Calculated density and mean nearest-neighbour distance of crystals of space group Fm-3m

The following table contains calculated values of the density and mean nearest-neighbour distance for 21 crystals of space group Fm-3m. The calculations were carried out in the chgnet package with CHGNet 0.3.0. The mean atomic mass is determined by the formula alone and does not come from the calculations.

```
crystal     density (g/cm³)  mean nearest-neighbour distance (Å)  mean atomic mass (u)
CrWO6                 5.228                               1.8331                  41.5
ReWO6                 6.884                               1.9023                  58.3
WMoO6                 5.449                               1.9239                  47.0
K2NaAlF6              2.862                               2.1007                  24.2
Sr2TaAlO6             6.545                               2.1095                  47.9
La2TiCoO6             6.501                               2.1150                  48.1
BaSrTi2O6             5.447                               2.1602                  41.7
Ba2HfTiO6             7.099                               2.2017                  59.7
Ba2ZrTiO6             5.958                               2.2044                  51.0
Ca6TiO8               3.219                               2.2186                  27.8
K2NaRhF6              3.430                               2.2342                  31.8
BaSrHf2O6             7.738                               2.2601                  67.8
Ca6ZrO8               3.411                               2.2841                  30.6
Fe3Ni                 8.118                               2.4678                  56.6
AlCu3                 7.308                               2.5229                  54.4
La2ScFeSe6            6.101                               2.5913                  85.2
Rb2PtCl6              3.660                               2.6274                  64.3
Cs2SnCl6              3.142                               2.7768                  66.4
K2ReBr6               4.145                               2.7993                  82.6
GaSn3                 6.908                               3.2155                 106.5
Cs3Rb                 1.896                               5.1638                 121.0
```

As a rule, the crystals with the larger mean nearest-neighbour distance are also those with the higher mean atomic mass. Ca6ZrO8 and ReWO6 run against this tendency. Although Ca6ZrO8 has the larger mean nearest-neighbour distance (2.2841 Å, compared with 1.9023 Å for ReWO6), its mean atomic mass of 30.6 u is lower than the 58.3 u of ReWO6. Another deviation is observed for Ca6TiO8 relative to WMoO6. The mean nearest-neighbour distance of Ca6TiO8 is larger (2.2186 Å versus 1.9239 Å), whereas the mean atomic mass of Ca6TiO8, at 27.8 u, is lower than that of WMoO6, at 47.0 u. A similar mean nearest-neighbour distance does not imply a similar mean atomic mass: Ca6TiO8 and BaSrHf2O6, at 2.2186 Å and 2.2601 Å, have a mean atomic mass of 27.8 u and 67.8 u respectively.